### Distance to the site's neighbours and change in volume per atom of point defects in crystals that contain oxygen

Below, the distance to the site's neighbours and change in volume per atom of 11 point defects in crystals that contain oxygen are shown. These values were obtained from PBEsol calculations in VASP.

| crystal | crystal structure | defect | mean distance to neighbours (Å) | change in volume (%) |
|---|---|---|---|---|
| SnSiO4 | P2_1 | 12.5% F | 1.78 | 11.321 |
| AlInCu2O4 | R-3m | Ge-doped, cell of 32 atoms | 2.09 | 2.559 |
| LiInO | P4/mmm | 12.5% Mg, −1.5% biaxial strain in the (001) plane | 2.03 | 2.281 |
| ScPO4 | I4_1/amd | As-doped, cell of 36 atoms | 1.69 | 1.941 |
| ReMoO6 | P4mm | 8.33% F | 2.01 | 1.080 |
| ScIn3O6 | R3 | 16.7% Cd | 2.28 | 1.076 |
| K2NbSbO6 | Amm2 | 8.33% N | 2.03 | 1.012 |
| TaNbO5 | P2_1/m | 5% N | 2.08 | 0.362 |
| HfO2 | P4_2/nmc | 12.5% Sc | 2.10 | 0.095 |
| ZnCdO2 | P3m1 | 12.5% N | 2.00 | -0.486 |
| NaFeO2 | C2/m | Co-doped, cell of 32 atoms | 1.95 | -0.857 |

Of all entries, the distance to the site's neighbours of ScIn3O6 with 16.7% Cd is largest (2.28 Å). That of As-doped ScPO4 is smallest (1.69 Å). Between change in volume per atom and distance to the site's neighbours, no clear connection appears in this table. Of these crystals, 3 contain indium. Their mean distance to the site's neighbours is 2.13 Å. For the others, it is 1.96 Å.